## Worked example: formation energy, maximum zone-centre phonon frequency without LO shift and transverse speed of sound of crystals that contain selenium

Here 13 crystals that contain selenium are set out with their formation energy, maximum zone-centre phonon frequency without LO shift and transverse speed of sound. None of these figures is measured: each was computed with PBE in VASP.

| crystal | formation energy (eV/atom) | max. phonon at Γ, no LO shift (cm⁻¹) | transverse speed of sound (km/s) |
|---|---|---|---|
| ZnCd3Te2Se2 (Cm) | -0.53 | 190.70 | 1.700 |
| ScCuSeO (Pmm2) | -1.57 | 410.32 | 2.889 |
| MgCdSeS (Pmm2) | -0.97 | 318.04 | 2.082 |
| AlAgSeS (Cc) | -0.69 | 410.62 | 2.121 |
| ZnCdSe2 (Pmc2_1) | -0.65 | 202.05 | 1.919 |
| Mg2Hg2SeS3 (P3m1) | -0.74 | 345.24 | 1.819 |
| MgCd2SeS2 (P3m1) | -0.86 | 345.49 | 2.030 |
| SnPb2SeS2 (Cm) | -0.50 | 223.61 | 1.818 |
| Cd2PbSe3 (P-3m1) | -0.51 | 151.82 | 1.847 |
| Ge2PbSe3 (P-3m1) | -0.31 | 175.36 | 2.384 |
| Pb2TeSe (P4/mmm) | -0.46 | 76.77 | 1.792 |
| MgHgSe2 (P3m1) | -0.71 | 255.23 | 1.611 |
| ZnCdHgSe3 (P3m1) | -0.48 | 203.74 | 1.650 |

Looking down the maximum zone-centre phonon frequency without LO shift column, the values run from 76.77 cm⁻¹ for Pb2TeSe up to 410.62 cm⁻¹ for AlAgSeS. Crystals with a higher formation energy tend, on the whole, to have a lower maximum zone-centre phonon frequency without LO shift. Compare AlAgSeS with MgCdSeS. The formation energy of AlAgSeS is higher (-0.69 eV/atom against -0.97 eV/atom), while its maximum zone-centre phonon frequency without LO shift is higher (410.62 cm⁻¹ against 318.04 cm⁻¹). If we group together the 4 crystals that contain lead, their maximum zone-centre phonon frequencies without LO shift average 156.89 cm⁻¹. The other crystals average 297.94 cm⁻¹.